**Computed mean nearest-neighbour distance and effective electron mass for crystals that contain gallium**

Calculated values of mean nearest-neighbour distance and effective electron mass for 17 crystals that contain gallium are collected in the table. All calculations used r2SCAN and were run in VASP.

| crystal | structure | mean nearest-neighbour distance (Å) | electron mass (mₑ) |
|---|---|---|---|
| GaInCdSiAs4 | I-4 | 2.447 | 0.05 |
| AlGa2Sb3 | I-4m2 | 2.663 | 0.05 |
| Ga3As2P | Imm2 | 2.393 | 0.08 |
| Ga2GeS | I-42d | 2.420 | 0.08 |
| AlGa3In4N8 | P3m1 | 2.012 | 0.09 |
| AlGaSe3 | C2/m | 2.433 | 0.11 |
| Al4GaInAs6 | C222 | 2.473 | 0.12 |
| GaIn4B3N8 | P3m1 | 1.794 | 0.14 |
| GaInCdSe4 | I-4 | 2.486 | 0.15 |
| GaInBN3 | Imm2 | 1.842 | 0.20 |
| GaIn3Cd2O8 | R-3m | 2.102 | 0.20 |
| Y2GaInS6 | P-6m2 | 2.531 | 0.21 |
| Ga3AlN4 | Amm2 | 1.918 | 0.21 |
| GaInAg2O4 | P2/c | 2.052 | 0.32 |
| Cs2AlGaS4 | C2 | 2.619 | 0.39 |
| YGaN2 | C2/m | 2.070 | 0.44 |
| Li2AlGaTe4 | Pc | 2.660 | 0.52 |

Ranked by effective electron mass, the crystals show no orderly sequence in mean nearest-neighbour distance. At the top of the mean nearest-neighbour distance scale stands AlGa2Sb3 with 2.663 Å, at the bottom GaIn4B3N8 with 1.794 Å.

Not all of these crystals need be realizable, since calculations of this kind do not address synthesis, and some exist only on paper.